The following table gives the mean nearest-neighbour distance and surface energy for 13 films with (10-10) faces. Every entry is the result of an MEAM calculation performed with LAMMPS.

```
crystal        crystal structure    film  mean nearest-neighbour distance (Å)  surface energy (J/m²)
Pt(10-10)                    hcp   4.8 Å                                2.666                    1.3
NiPd(10-10)                 R-3m   3.8 Å                                2.505                    1.5
Y(10-10)                     hcp  18.7 Å                                3.575                    1.6
AlN(10-10)              wurtzite   8.0 Å                                1.878                    1.6
Al3Ni2(10-10)              P-3m1  10.5 Å                                2.440                    1.7
Ni(10-10)                    hcp  16.9 Å                                2.466                    1.7
CuPt(10-10)                 R-3m   4.7 Å                                2.521                    1.7
CoPd(10-10)            NiAs type   6.9 Å                                2.571                    1.9
FePd(10-10)                 R-3m   4.6 Å                                2.555                    2.0
Zr(10-10)                    hcp  11.0 Å                                3.141                    2.2
Co2Pd(10-10)            P6_3/mmc   3.6 Å                                2.459                    2.2
FePt(10-10)                 R-3m   6.3 Å                                2.593                    2.5
Ir(10-10)                    hcp  11.8 Å                                2.708                    2.9
```

The mean nearest-neighbour distance gives little indication of the surface energy here. The two do not appear to be related in any clear way. The surface energy ranges from 1.3 J/m² for Pt(10-10) to 2.9 J/m² for Ir(10-10).